Let's start with the table. It has 11 crystals of space group P3m1 that contain sulfur, and the mean nearest-neighbour distance and minimum direct gap for each come from calculations with optB88-vdW in CP2K 2026.2.

| crystal | mean nearest-neighbour distance (Å) | minimum direct gap (eV) |
|---|---|---|
| Sn3Se5S | 2.756 | 0.5 |
| BaZrS3 | 2.697 | 1.4 |
| BaHfS3 | 2.678 | 1.7 |
| Hf2Se3S | 2.640 | 1.3 |
| BaTiS3 | 2.604 | 0.8 |
| Hf2SeS3 | 2.573 | 1.4 |
| Mo4TeSe4S3 | 2.534 | 0.5 |
| ZrPtS4 | 2.500 | 1.2 |
| ZnPbS2 | 2.499 | 1.6 |
| W3MoSe2S6 | 2.448 | 1.0 |
| Zn3CdSeS3 | 2.395 | 1.2 |

Knowing the minimum direct gap of a crystal in this table doesn't really tell you much about its mean nearest-neighbour distance. Take BaTiS3 2.604 Å, BaZrS3 2.697 Å, BaHfS3 2.678 Å. Only one element changes, down the group, and the mean nearest-neighbour distance shows no steady rise or fall.